Point defects in crystals that contain gallium, change in volume per atom and distance to the site's neighbours

For 7 point defects in crystals that contain gallium I computed the change in volume per atom and distance to the site's neighbours using SevenNet-l3i5+D3(BJ) as implemented in SevenNet. The values are collected below.

```
crystal     crystal structure                      defect  change in volume (%)  mean distance to neighbours (Å)
GaAgTe2                 I-42d                    6.25% As                 −1.77                           2.4771
GaIn3S4                  P3m1  Hg-doped, cell of 32 atoms                  0.55                           2.6244
GaInAs2                  P3m1  Si-doped, cell of 36 atoms                 −0.02                           2.4875
GaSe                 P6_3/mmc  In-doped, cell of 32 atoms                  1.29                           2.6017
GaIn3Se2S2               P3m1  As-doped, cell of 32 atoms                  0.66                           2.6395
GaInSeS                    Cm  Sb-doped, cell of 36 atoms                  1.23                           2.8299
Al2Ga2Se3S               P3m1   P-doped, cell of 48 atoms                  0.06                           2.3008
```

Sb-doped GaInSeS has the largest distance to the site's neighbours in the table, 2.8299 Å, and P-doped Al2Ga2Se3S the smallest, 2.3008 Å. Crystals with a larger change in volume per atom mostly have a larger distance to the site's neighbours as well, though not without exceptions. Compare In-doped GaSe with As-doped GaIn3Se2S2: the first has the larger change in volume per atom (1.29 % against 0.66 %) and still the smaller distance to the site's neighbours (2.6017 Å against 2.6395 Å). The 4 crystals that contain indium have a mean distance to the site's neighbours of 2.6453 Å, the others one of 2.4599 Å.